### Computed mean nearest-neighbour distance and band gap for crystals of space group Fm-3m

For 6 crystals of space group Fm-3m, the mean nearest-neighbour distance and band gap were calculated with HSEsol using the unnamed plane-wave code, and the results are given in the following table.

```
crystal    mean nearest-neighbour distance (Å)  band gap (eV)
Ba2ScRuO6                               2.1319            1.7
Sr2ScRuO6                               2.0996            1.7
Ca2ScRuO6                               2.0791            1.6
Zn2Ni6C                                 1.9858            0.0
In2Ni6C                                 2.0365            0.0
Ni6Cu2C                                 1.9786            0.0
```

No crystal in the table exceeded Ba2ScRuO6 in mean nearest-neighbour distance (2.1319 Å), and none fell below Ni6Cu2C (1.9786 Å). The table showed a tendency for the band gap to be larger in crystals where the mean nearest-neighbour distance was larger.

Not all of these crystals were necessarily accessible in practice. The calculations did not address this, and some structures were purely hypothetical.